Here are calculated transverse speed of sound, minimum optical phonon frequency and maximum zone-centre phonon frequency without LO shift for 8 crystals of space group Pm. The calculations were done with PET-OMAD-S in UPET 0.3.1. Mean atomic masses are not from the calculations but from the formulas.

```
crystal     transverse speed of sound (km/s)  mean atomic mass (u)  min. optical phonon at Γ (cm⁻¹)  max. phonon at Γ, no LO shift (cm⁻¹)
PdPt3Si4                                2.39                 100.5                               34                                405.96
InCuAgSn                                1.21                 101.2                               44                                197.28
Zr3Si2GeN8                              2.79                  36.8                               55                                926.77
Ga2In2AsN3                              2.54                  60.8                               72                                573.79
HfTiTa2Si8                              3.30                  67.7                              100                                446.44
Si4GeSnN8                               4.31                  29.7                              103                               1039.02
Sc4Al3GaN8                              5.72                  27.7                              107                                757.52
TiNbMo2Si8                              3.94                  46.4                              122                                409.17
```

The highest minimum optical phonon frequency in the table belongs to TiNbMo2Si8 (122 cm⁻¹), the lowest to PdPt3Si4 (34 cm⁻¹). Where the minimum optical phonon frequency is higher, the transverse speed of sound is usually higher too. InCuAgSn does not fit the trend. Compared with PdPt3Si4, its minimum optical phonon frequency is higher (44 cm⁻¹ against 34 cm⁻¹), while its transverse speed of sound is lower (1.21 km/s against 2.39 km/s).